For 11 sheets that contain indium, the electron affinity, layer spacing, mean nearest-neighbour distance and minimum direct gap were calculated with rev-vdW-DF2 in VASP 6.6.1 and are given in the table.

| crystal | form | electron affinity (eV) | layer spacing (Å) | mean nearest-neighbour distance (Å) | minimum direct gap (eV) |
|---|---|---|---|---|---|
| InI | 3 layers | 3.381 | 6.3646 | 3.2412 | 1.52 |
| GaInS3 | 2 layers | 5.100 | 9.5953 | 2.3490 | 1.86 |
| InS | 2 layers | 5.011 | 8.1554 | 2.5419 | 1.33 |
| In2SeS | 2 layers | 4.937 | 8.3410 | 2.5768 | 1.17 |
| InBr | 3 layers | 3.338 | 6.1814 | 3.0300 | 1.58 |
| InB2N3 | 3 layers | 3.541 | 3.2001 | 1.5678 | 2.08 |
| In2Te5 | 2 layers | 4.286 | 6.7773 | 2.8406 | 1.07 |
| AlIn2Se3 | 2 layers | 4.517 | 8.3335 | 2.5147 | 1.40 |
| MgIn2Se4 | 2 layers | 5.041 | 13.2846 | 2.5963 | 0.47 |
| Ga3In3Se4S2 | 2 layers | 4.747 | 8.1861 | 2.4971 | 1.19 |
| Al2InTlBr8 | 2 layers | 4.073 | 5.7278 | 2.6244 | 2.29 |

Most crystals with a larger layer spacing also show a larger electron affinity. Compared with Al2InTlBr8, InI goes against the tendency. Its layer spacing is larger (6.3646 Å against 5.7278 Å), but its electron affinity is smaller (3.381 eV against 4.073 eV). Another exception concerns InBr and InB2N3. The layer spacing of InBr is larger (6.1814 Å against 3.2001 Å), but its electron affinity is smaller (3.338 eV against 3.541 eV for InB2N3). Averaged over the 4 crystals that contain sulfur, the electron affinity is 4.949 eV. The remaining crystals average 4.025 eV.